Crystals of space group P1 that contain sulfur: Poisson's ratio, Young's modulus, formation energy and lattice parameter b

This section reports calculated Poisson's ratio, Young's modulus, formation energy and lattice parameter b for 6 crystals of space group P1 that contain sulfur. All values come from rVV10 calculations carried out in the unnamed plane-wave code.

```
crystal,Poisson's ratio,Young's modulus (GPa),formation energy (eV/atom),b (Å)
Ge2SeS,0.264,41.2,-0.343,7.68
Zn2HgS3,0.300,58.6,-0.534,6.99
ZnHg2S3,0.290,39.8,-0.366,6.97
Zn5HgS6,0.296,79.3,-0.636,6.67
W3Te4S2,0.259,61.0,-0.262,5.99
W3Te2S4,0.276,66.1,-0.579,5.75
```

Of the crystals listed, W3Te4S2 has the highest formation energy, at -0.262 eV/atom, and Zn5HgS6 the lowest formation energy, at -0.636 eV/atom. The formation energy and the Poisson's ratio broadly move in opposite directions: entries whose formation energy is higher mostly have a Poisson's ratio that is lower. An exception is Zn2HgS3 compared with Zn5HgS6: although the formation energy of Zn2HgS3 is higher (-0.534 eV/atom against -0.636 eV/atom), its Poisson's ratio is higher (0.300 against 0.296).